Values of net spin moment per atom and work function in films that contain vanadium

The table below lists the net spin moment per atom and work function of 10 films that contain vanadium, all calculated with r2SCAN in the unnamed plane-wave code. Structural relaxation was carried out separately, with PBEsol, ahead of these calculations.

```
crystal	crystal structure	film	net moment per atom (μB)	work function (eV)
V2SO3(100)	–	9 Å, S at the surface	0.34	6.1
V5S2O8(100)	–	11 Å, S at the surface	0.34	6.1
VO2(100)	rutile	4.5 Å	0.33	5.7
Nb2VWO8(010)	Cmm2	6.8 Å	0.25	5.0
VTl2CS(11-20)	P-6m2	6.9 Å	0.20	3.4
ZrVSe4(010)	Pc	19.0 Å	0.17	5.5
HfVO4(001)	P2_1	5.0 Å	0.17	3.2
SrVPbO4(001)	–	13 Å, Pb at the surface	0.14	3.0
BaSrVO4(001)	–	13 Å, Ba at the surface	0.14	1.2
Sr2VO4(001)	–	13 Å, Sr at the surface	0.14	2.0
```

Averaged over the 3 crystals that contain strontium, the net spin moment per atom is 0.14 μB. For the remaining crystals it is 0.26 μB. Crystals with a larger work function mostly show a larger net spin moment per atom too, although not every pair need follow this. Compare ZrVSe4(010) and VTl2CS(11-20). ZrVSe4(010) has the larger work function, 5.5 eV against 3.4 eV, yet the net spin moment per atom of ZrVSe4(010), at 0.17 μB, is smaller than the 0.20 μB of VTl2CS(11-20).